# Computed Young's modulus, band gap and bulk modulus: crystals that contain molybdenum

Unnamed-code calculations with rVV10 give the Young's modulus, band gap and bulk modulus listed here for 6 crystals that contain molybdenum. The mean atomic mass follows directly from the composition and was not calculated.

| crystal | structure | mean atomic mass (u) | Young's modulus (GPa) | band gap (eV) | bulk modulus (GPa) |
|---|---|---|---|---|---|
| MoSnSeS3 | P3m1 | 65 | 59 | 0.00 | 41.2 |
| TiMo3Se8 | P-6m2 | 81 | 66 | 0.00 | 47.7 |
| MoSe2 | Pa-3 | 85 | 124 | 0.00 | 96.6 |
| WMoSe4 | P-6m2 | 99 | 80 | 0.83 | 50.6 |
| MoTe2 | R3m | 117 | 61 | 0.71 | 40.1 |
| WMoTe4 | Pmma | 132 | 67 | 0.75 | 40.4 |

Crystals with a higher mean atomic mass mostly have a larger band gap as well. Compare MoTe2 and WMoSe4: the mean atomic mass is higher for MoTe2 (117 u, against 99 u), but the band gap is smaller (0.71 eV, against 0.83 eV).